## Results for crystals that contain aluminium: volume per atom and density

This table contains calculated values of volume per atom and density for 9 crystals that contain aluminium. The calculations used RPBE+D3(BJ) and were carried out in VASP 6.6.1.

```
crystal             volume per atom (Å³)  density (g/cm³)
AlNi3 (Cu3Au type)                   9.8              8.6
AlNi (CsCl type)                    10.4              6.9
AlN (rock salt)                      7.6              4.5
Al2O3 (R-3c)                         8.2              4.1
AlAs (zinc blende)                  20.9              4.1
Al2O3 (R-3)                          8.6              4.0
AlN (wurtzite)                       9.7              3.5
Al2O3 (P-3m1)                       10.7              3.2
LiAlH4 (P4/mmm)                      8.9              1.2
```

Of all entries, AlAs has the largest volume per atom, 20.9 Å³, and AlN (rock salt) the smallest, 7.6 Å³. In this set of crystals, density shows no clear dependence on volume per atom. The density of a crystal equals its mean atomic mass over its volume per atom. In units of u and Å³, a factor of 1.6605 converts this ratio to g/cm³. AlNi3 and AlN (wurtzite) have nearly the same volume per atom (9.8 Å³ and 9.7 Å³) but clearly different densities (8.6 g/cm³ and 3.5 g/cm³).